This page collects the lattice parameter a, density of states near the Fermi level and density of 8 crystals of space group P-3m1, as calculated with PW91 in Quantum ESPRESSO. Unlike the other columns, the mean atomic mass comes straight from the formula rather than from the calculations.

```
crystal	a (Å)	DOS within 0.2 eV of the Fermi level (states/eV per atom)	mean atomic mass (u)	density (g/cm³)
TiNb2N3	3.06	0.45	45.9	7.34
HfTi2CN2	3.12	0.34	52.4	8.20
HfNb2N3	3.15	0.44	67.7	10.12
ZrNb2N3	3.16	0.45	53.2	7.88
HfNb2CN2	3.18	0.39	67.4	9.87
Zr2HfCN2	3.27	0.29	66.8	8.99
SrAl2Si2	4.21	0.13	39.6	2.89
SrAl2Ge2	4.26	0.11	57.4	4.05
```

Crystals with a higher density mostly show a higher mean atomic mass as well, with some exceptions. This does not hold for HfTi2CN2 and SrAl2Ge2. The density of HfTi2CN2 is higher (8.20 g/cm³ against 4.05 g/cm³), but its mean atomic mass of 52.4 u is lower than the 57.4 u of SrAl2Ge2.

SrAl2Ge2 has heavier atoms than HfTi2CN2 but is less dense. The reason is the volume per atom, which is 23.50 Å³ for SrAl2Ge2 and 10.61 Å³ for HfTi2CN2. Taking only the 4 crystals that contain hafnium, the mean density is 9.29 g/cm³. For the others it is 5.54 g/cm³.